Computed electron affinity and band gap of selected films with (11-20) faces

Calculations with PBE+D4 in CP2K supplied the electron affinity and band gap shown below for 12 films with (11-20) faces. The calculations start from structures relaxed beforehand with PBE.

```
crystal            crystal structure    film  electron affinity (eV)  band gap (eV)
MgHg2SeS2(11-20)                P3m1   4.3 Å                     3.9            2.1
GaCuAsBr(11-20)                  R3m   4.1 Å                     3.5            1.7
Hg2SeS(11-20)                   P3m1   4.3 Å                     4.2            1.5
SrMg2Bi2(11-20)                P-3m1   4.8 Å                     3.2            1.4
Al5As3P2(11-20)                  R3m   8.0 Å                     4.2            1.3
GaBPN(11-20)                     R3m   6.4 Å                     4.0            1.3
AlGa3SbAs3(11-20)               P3m1  10.3 Å                     3.8            1.0
ZnCdO2(11-20)                   P3m1   6.9 Å                     4.9            0.9
AlGa2As3(11-20)                 P3m1  10.2 Å                     4.1            0.9
BaMg2P2(11-20)                 P-3m1   6.6 Å                     3.1            0.7
BaCd2Sb2(11-20)                P-3m1   9.7 Å                     3.1            0.7
Al2CS(11-20)                    R-3m   6.4 Å                     4.3            0.5
```

Sorting the crystals by electron affinity leaves the band gap without any clear pattern. The band gap is largest for MgHg2SeS2(11-20) and smallest for Al2CS(11-20), the two values being 2.1 eV and 0.5 eV.